# Calculated ionisation energy, electron affinity and minimum direct gap for films with (110) faces

What follows is a table of 8 films with (110) faces. For each, the ionisation energy, electron affinity and minimum direct gap come from calculations with HSEsol, carried out in VASP 6.6.1. The atomic positions and cell shapes come from an earlier relaxation with r2SCAN, a different method from the one used for the values themselves.

```
crystal       crystal structure             film  ionisation energy (eV)  electron affinity (eV)  minimum direct gap (eV)
BiVO4(110)             I4_1/amd            7.7 Å                     8.4                   5.045                      3.3
AlAs(110)           zinc blende            4.0 Å                     6.2                   3.527                      2.9
InCuSe2(110)              I-42d            6.1 Å                     5.9                   4.356                      1.9
SiGe(110)           zinc blende  9.8 Å, H-capped                     4.9                   3.276                      1.7
HfSi2C3(110)             Cmc2_1            9.9 Å                     4.1                   2.682                      1.4
ZnSnSb2(110)              I-42d            8.9 Å                     4.9                   4.385                      1.1
PbO2(110)                rutile           14.1 Å                     8.5                   7.837                      0.7
CdSiBi2(110)              I-42d            9.2 Å                     4.6                   4.119                      0.7
```

Crystals with a larger electron affinity tend to have a higher ionisation energy as well. The tendency does not hold everywhere. Compared with AlAs(110), ZnSnSb2(110) has a larger electron affinity (4.385 eV against 3.527 eV) but a lower ionisation energy (4.9 eV against 6.2 eV). The electron affinity ranges from 2.682 eV for HfSi2C3(110) up to 7.837 eV for PbO2(110).